Calculated band gaps of crystals of space group F-43m

Calculations with revPBE in PySCF 2.15.1 gave the band gaps listed here for 10 crystals of space group F-43m. Before these calculations, all structures had been relaxed with PBEsol. The mean atomic mass is taken from the formula rather than from the calculations.

```
crystal      mean atomic mass (u)  band gap (eV)
CaSO4                        22.7           5.35
Si5GeN8                      23.2           3.56
Si5PbN8                      32.8           2.55
KCaZrNbO6                    35.9           2.36
KCaNbPbO6                    47.5           1.55
CsRbLiInCl6                  55.3           2.93
TiNbAlMo                     65.9           0.00
TiNbRuMo                     84.4           0.00
TiNbRhMo                     84.9           0.00
SmScIr4                     160.7           0.00
```

Crystals with a higher mean atomic mass mostly have a smaller band gap. Compare CsRbLiInCl6 and KCaZrNbO6: the mean atomic mass is 55.3 u for CsRbLiInCl6 and 35.9 u for KCaZrNbO6, while the band gap is 2.93 eV and 2.36 eV. So the crystal with the higher mean atomic mass here has the larger band gap. Splitting the table gives a mean band gap of 0.00 eV for the 3 crystals that contain molybdenum and 2.61 eV for all others.